For each of 9 point defects in crystals that contain caesium, the workflow calculated the gap between filled and empty levels and maximum atomic spin moment with PBEsol, using the unnamed code. The results are collected in the following table.

| crystal | crystal structure | defect | gap between filled and empty levels (eV) | max. spin moment of an atom (μB) |
|---|---|---|---|---|
| CsAs4F13 | I-4 | S-doped, cell of 36 atoms | 0.661 | 0.291 |
| Cs2SiF6 | Fm-3m | Sb-doped, cell of 36 atoms | 0.373 | 0.156 |
| CsCrS2 | R-3m | P-doped, cell of 28 atoms | 0.269 | 2.714 |
| CsKAs2F12 | P-1 | 16.7% Si | 0.099 | 0.156 |
| Cs4AgAu3O4 | Fmm2 | Co-doped, cell of 36 atoms | 0.335 | 1.596 |
| CsLaS2 | R-3m | Cd-doped, cell of 28 atoms | 0.000 | 0.110 |
| Cs3AlF6 | Fm-3m | Cs vacancy (6-fold site), cell of 39 atoms | 0.000 | 0.099 |
| Cs4Au6S5 | P31m | Cs vacancy (13-fold site), cell of 29 atoms | 0.000 | 0.113 |
| CsRbIn2Te4 | C2 | As-doped, cell of 32 atoms | 0.149 | 0.335 |

The largest maximum atomic spin moment in this set belongs to P-doped CsCrS2 (2.714 μB), and the smallest maximum atomic spin moment belongs to the Cs vacancy in Cs3AlF6 (0.099 μB). The two properties tend to move together: where the maximum atomic spin moment is larger, the gap between filled and empty levels is usually larger too.

One exception is P-doped CsCrS2 compared with S-doped CsAs4F13. Although the maximum atomic spin moment of P-doped CsCrS2 is larger, at 2.714 μB against 0.291 μB, its gap between filled and empty levels of 0.269 eV is smaller than the 0.661 eV of S-doped CsAs4F13. The 4 crystals that contain fluorine have a mean maximum atomic spin moment of 0.175 μB, while the remaining crystals average 0.974 μB.